For 7 point defects in crystals that contain boron, the change in volume per atom and gap between filled and empty levels given below were calculated with PBEsol using VASP.

| crystal | crystal structure | defect | change in volume (%) | gap between filled and empty levels (eV) |
|---|---|---|---|---|
| B3Sb2As | P3m1 | 12.5% C | −7.28 | 0.000 |
| AlBAsN | Cm | 25% Sn, −1.5% biaxial strain in the (10-10) plane | 1.71 | 0.000 |
| MgTiB2O6 | R-3 | 14.3% Cu | −0.23 | 0.000 |
| SiB3 | Imma | S-doped, cell of 32 atoms | 0.78 | 0.677 |
| BAs | zinc blende | Ga-doped, cell of 32 atoms | 3.56 | 0.996 |
| KBe2BO3F2 | R32 | Si-doped, cell of 36 atoms | 3.23 | 1.643 |
| BN | zinc blende | Ga-doped, cell of 54 atoms | 3.12 | 4.107 |

The 3 crystals that contain arsenic have a mean gap between filled and empty levels of 0.332 eV, the others one of 1.607 eV. Crystals with a larger change in volume per atom mostly have a larger gap between filled and empty levels as well. The tendency does not hold for Ga-doped BAs and Ga-doped BN. Although Ga-doped BAs has the larger change in volume per atom, 3.56 % compared with 3.12 %, its gap between filled and empty levels of 0.996 eV is smaller than the 4.107 eV of Ga-doped BN.